Table of density and volume per atom for crystals that contain tin

This table holds calculated density and volume per atom for 10 crystals that contain tin. The method is PBE, the program VASP 6.6.1. The mean atomic mass needs no calculation beyond the formula.

\begin{tabular}{lrrrr}
\hline
crystal & structure & mean atomic mass (u) & density (g/cm³) & volume per atom (Å³) \\
\hline
ZnSn2N3 & R-3m & 57.47 & 6.81 & 14.01 \\
SnS7 & Fm-3m & 42.89 & 4.01 & 17.76 \\
LiSnF3 & P4/mmm & 36.53 & 3.04 & 19.95 \\
Sn3O & Fm-3m & 93.03 & 7.23 & 21.38 \\
Li2Sn & antifluorite & 44.20 & 3.17 & 23.14 \\
SnS4 & Im-3m & 49.39 & 3.53 & 23.21 \\
Sn4SeS3 & I4/mmm & 81.25 & 5.24 & 25.76 \\
SiSn4 & P2/m & 100.58 & 6.29 & 26.56 \\
Sn2As2Te & P-4m2 & 102.97 & 5.58 & 30.65 \\
Rb2Sn & Pnnm & 96.55 & 2.68 & 59.78 \\
\hline
\end{tabular}

The volume per atom ranges from 14.01 Å³ for ZnSn2N3 to 59.78 Å³ for Rb2Sn. A larger volume per atom tends to go with a higher mean atomic mass. One exception is LiSnF3. Its volume per atom is larger than that of ZnSn2N3, 19.95 Å³ against 14.01 Å³, but its mean atomic mass is lower, 36.53 u against 57.47 u.